In this example, Quantum ESPRESSO and PBE were used to calculate the density of states near the Fermi level and mean nearest-neighbour distance for 11 films that contain niobium, and the results are collected in the table below.

```
crystal,crystal structure,film,DOS within 0.2 eV of the Fermi level (states/eV per atom),mean nearest-neighbour distance (Å)
TaNb(010),Cmme,4.7 Å,1.424,2.7080
NbW6(110),C2/m,4.4 Å,1.063,2.5308
Nb2Rh3Ir3(111),–,"9 Å, Rh at the surface",0.900,2.6376
NbAl2Ni(100),I-4m2,5.7 Å,0.753,2.6105
Nb2C(10-10),CdI2 type,10.9 Å,0.696,2.1607
Nb5VN3(010),Cm,18.2 Å,0.631,2.0842
Nb4AlTe8(001),F-43m,16.9 Å,0.528,2.7042
TaNbC2(11-20),R-3m,7.9 Å,0.488,2.1530
TiNbCN(11-20),R3m,7.7 Å,0.478,2.0749
Sr2TiNbO6(100),I4/m,11.3 Å,0.269,2.0616
TiNb2C3(010),Immm,8.9 Å,0.263,2.1298
```

One trend stands out: when the density of states near the Fermi level is higher, the mean nearest-neighbour distance is in most cases larger too. Not every pair follows it. Compare NbW6(110) and Nb4AlTe8(001): the density of states near the Fermi level of NbW6(110) is 1.063 states/eV per atom, that of Nb4AlTe8(001) is 0.528 states/eV per atom, but for the mean nearest-neighbour distance we find 2.5308 Å for NbW6(110) and 2.7042 Å for Nb4AlTe8(001), so the mean nearest-neighbour distance of NbW6(110) is smaller. Splitting the table into two groups helps. Those that contain titanium, 3 crystals in all, average 0.337 states/eV per atom in density of states near the Fermi level, compared with 0.810 states/eV per atom for the rest.